**Calculated mean nearest-neighbour distance and density of crystals of space group R3m that contain carbon**

This table collects calculated mean nearest-neighbour distance and density for 12 crystals of space group R3m that contain carbon, obtained with PET-MAD-S 1.6 as implemented in UPET 0.3.1. From the formula alone follows the mean atomic mass, so this column is not a calculated result.

| crystal | mean nearest-neighbour distance (Å) | mean atomic mass (u) | density (g/cm³) |
|---|---|---|---|
| Si5GeC2 | 2.070 | 30 | 3.281 |
| VAlC2 | 1.899 | 25 | 3.596 |
| Si3SnC4 | 1.904 | 31 | 4.430 |
| Si6PbC7 | 1.904 | 33 | 4.775 |
| Ti7NbC4 | 2.103 | 40 | 4.925 |
| TiVCN | 2.084 | 31 | 5.572 |
| Ge3C | 2.120 | 57 | 5.603 |
| TiNbCN | 2.162 | 42 | 6.589 |
| SiPb2C | 2.418 | 114 | 7.715 |
| GePb5C4 | 2.349 | 116 | 9.044 |
| VWCS | 2.214 | 70 | 9.235 |
| TiTaCN | 2.162 | 64 | 10.112 |

For mean nearest-neighbour distance, the extremes are SiPb2C with 2.418 Å and VAlC2 with 1.899 Å. Crystals with a higher mean atomic mass mostly have a larger mean nearest-neighbour distance as well. Compared with Si5GeC2, Si3SnC4 has the higher mean atomic mass (31 u against 30 u), but its mean nearest-neighbour distance, 1.904 Å, is smaller than the 2.070 Å of Si5GeC2.